Table of density of states near the Fermi level and lattice parameter c: crystals of the NiAs type

Using SIESTA, the density of states near the Fermi level and lattice parameter c of 12 crystals of the NiAs type were calculated with PBE. The results are set out in the table below.

```
crystal,DOS within 0.2 eV of the Fermi level (states/eV per atom),c (Å)
CdAs,0.606,6.089
PdSb,0.470,5.710
FePd,0.847,8.686
LaTe,0.742,8.224
ZnTe,0.266,6.725
CuBi,0.421,5.167
ScTe,0.829,6.997
NiB,0.570,3.471
YTe,0.769,7.726
NbP,0.434,6.723
MgAu,0.288,5.487
ScN,0.081,5.446
```

Looking down the column for density of states near the Fermi level, we find the highest value for FePd (0.847 states/eV per atom) and the lowest for ScN (0.081 states/eV per atom). Crystals with a higher density of states near the Fermi level mostly have a larger lattice parameter c as well.

The tendency has exceptions. One is NiB, which has a higher density of states near the Fermi level than ZnTe (0.570 states/eV per atom against 0.266 states/eV per atom) but a lattice parameter c of 3.471 Å, smaller than the 6.725 Å of ZnTe. Along ScTe 0.829 states/eV per atom, YTe 0.769 states/eV per atom, LaTe 0.742 states/eV per atom, where one element moves down its group while the rest stay the same, the density of states near the Fermi level decreases step by step.